Computed formation energy and maximum zone-centre phonon frequency without LO shift for crystals of space group I-42m

The following 9 crystals of space group I-42m are shown with formation energy and maximum zone-centre phonon frequency without LO shift. The calculations used SevenNet-l3i5 and were run in SevenNet.

```
crystal	formation energy (eV/atom)	max. phonon at Γ, no LO shift (cm⁻¹)
TlAg2AsO4	-0.770	706.5
BaSrRu2O6	-1.723	546.6
CsYSn2O6	-1.883	625.7
KYNb2O6	-2.564	579.3
SrZr2PbO6	-2.825	768.5
BaHfAl2O6	-2.883	672.3
SrHfAl2O6	-3.013	728.6
CaHfAl2O6	-3.046	763.0
NaLaHf2O6	-3.270	800.9
```

The formation energy and the maximum zone-centre phonon frequency without LO shift tend to run opposite. A higher formation energy usually comes with a lower maximum zone-centre phonon frequency without LO shift. An exception is TlAg2AsO4. It has a higher formation energy than KYNb2O6 (−0.770 eV/atom and −2.564 eV/atom), yet a higher maximum zone-centre phonon frequency without LO shift (706.5 cm⁻¹ and 579.3 cm⁻¹). The 4 crystals that contain hafnium have a mean formation energy of −3.053 eV/atom. The rest average −1.953 eV/atom. The series CaHfAl2O6 −3.046 eV/atom, SrHfAl2O6 −3.013 eV/atom, BaHfAl2O6 −2.883 eV/atom changes one element down a group. The formation energy increases with every step.